**Formation energy, density and maximum zone-centre phonon frequency without LO shift of crystals of space group Amm2**

Each row is one of 12 crystals of space group Amm2. The columns give formation energy, density and maximum zone-centre phonon frequency without LO shift. Every value was calculated with PET-OMat-S, using UPET 0.3.1.

| crystal | formation energy (eV/atom) | density (g/cm³) | max. phonon at Γ, no LO shift (cm⁻¹) |
|---|---|---|---|
| Cr3Pt2Re3 | −0.13 | 16.288 | 255 |
| Ta2Co3Mo3 | 0.13 | 11.806 | 246 |
| MnFeNi3Pd3 | −0.11 | 9.602 | 249 |
| MnFe2Ni2Pd3 | −0.06 | 9.350 | 245 |
| Fe3CoNi2P3 | −0.49 | 7.321 | 427 |
| TiCrMo2B4 | −0.63 | 7.029 | 785 |
| Zr3TiN2 | −1.29 | 6.343 | 508 |
| In4Sb3P | −0.11 | 5.245 | 261 |
| In4AsP3 | −0.23 | 4.781 | 303 |
| La2NiSi6 | −0.47 | 4.757 | 443 |
| BaB2C6 | −0.22 | 3.106 | 1389 |
| CsB2C6 | −0.09 | 2.638 | 1337 |

BaB2C6 has the highest maximum zone-centre phonon frequency without LO shift in the table: 1389 cm⁻¹. MnFe2Ni2Pd3 has the lowest: 245 cm⁻¹. The trend is negative. A higher maximum zone-centre phonon frequency without LO shift usually comes with a lower density.

The trend fails for Cr3Pt2Re3 and MnFe2Ni2Pd3. By maximum zone-centre phonon frequency without LO shift, Cr3Pt2Re3 is ahead: 255 cm⁻¹ against 245 cm⁻¹. By density, the result is higher for Cr3Pt2Re3: 16.288 g/cm³ against 9.350 g/cm³. Another departure involves TiCrMo2B4 and In4AsP3. With 785 cm⁻¹, TiCrMo2B4 exceeds the 303 cm⁻¹ of In4AsP3 in maximum zone-centre phonon frequency without LO shift. The density of TiCrMo2B4 still does not follow. At 7.029 g/cm³, it is higher than the 4.781 g/cm³ of In4AsP3. Of the crystals listed, 3 contain boron. On average, their maximum zone-centre phonon frequency without LO shift is 1170 cm⁻¹. For the others it is 326 cm⁻¹.